Table of maximum zone-centre phonon frequency without LO shift and bulk modulus for crystals that contain selenium

Using LAMMPS, the maximum zone-centre phonon frequency without LO shift and bulk modulus of the 11 crystals that contain selenium collected in this table were computed with Stillinger-Weber.

| crystal | max. phonon at Γ, no LO shift (cm⁻¹) | bulk modulus (GPa) |
|---|---|---|
| Zn4Te3Se (P-43m) | 301.7 | 64 |
| ZnHg4Te4Se (I-4) | 252.0 | 46 |
| Cd7Se2S5 (R3m) | 376.6 | 59 |
| ZnHgTeSe (Pmm2) | 302.4 | 56 |
| Cd6SeS5 (Cm) | 377.9 | 60 |
| Zn6TeSe2S3 (P3m1) | 449.6 | 94 |
| Cd3Te2Se (Imm2) | 236.8 | 46 |
| Zn3HgTe2Se2 (Pmm2) | 308.4 | 64 |
| Cd2Hg5Se7 (R3m) | 248.5 | 52 |
| Zn2CdTe2Se (I-4m2) | 301.7 | 56 |
| Cd4HgSe5 (R3m) | 257.7 | 53 |

On average, crystals that contain sulfur (3 of them) show a bulk modulus of 71 GPa, and the others one of 55 GPa. Crystals with a higher bulk modulus tend to have a higher maximum zone-centre phonon frequency without LO shift as well. Compared with Cd7Se2S5, Zn4Te3Se has a higher bulk modulus (64 GPa vs. 59 GPa) and still a lower maximum zone-centre phonon frequency without LO shift (301.7 cm⁻¹ vs. 376.6 cm⁻¹), contrary to the trend.